I calculated the density and volume per atom of 6 crystals of space group R32 that contain nitrogen with PBE in the unnamed plane-wave code. The results are in the table.

\begin{tabular}{lrr}
\hline
crystal & density (g/cm³) & volume per atom (Å³) \\
\hline
Ca3ScN2 & 1.5 & 34.73 \\
Ca3MgN2 & 2.4 & 19.76 \\
Ca2Si3N3 & 2.9 & 15.01 \\
HfB3N & 7.4 & 10.03 \\
TiW2N3 & 12.6 & 10.02 \\
Ti2WN3 & 9.0 & 9.85 \\
\hline
\end{tabular}

In most cases, the crystal with the larger volume per atom has the lower density. Compare TiW2N3 with Ti2WN3: volume per atom 10.02 Å³ against 9.85 Å³, density 12.6 g/cm³ against 9.0 g/cm³. The volume per atom of TiW2N3 is larger, and still its density is higher.

TiW2N3 takes up more room per atom than Ti2WN3 but is still the denser of the two. Its atoms are heavier on average (76 u against 54 u), and since density is mean atomic mass over volume per atom, this accounts for the result. TiW2N3 has the highest density in the table (12.6 g/cm³). The lowest density belongs to Ca3ScN2 (1.5 g/cm³). Of the crystals, 3 contain calcium. Their mean density is 2.3 g/cm³, that of the others 9.7 g/cm³. For HfB3N and TiW2N3, the volume per atom hardly differs (10.03 Å³, 10.02 Å³), while the density does (7.4 g/cm³, 12.6 g/cm³).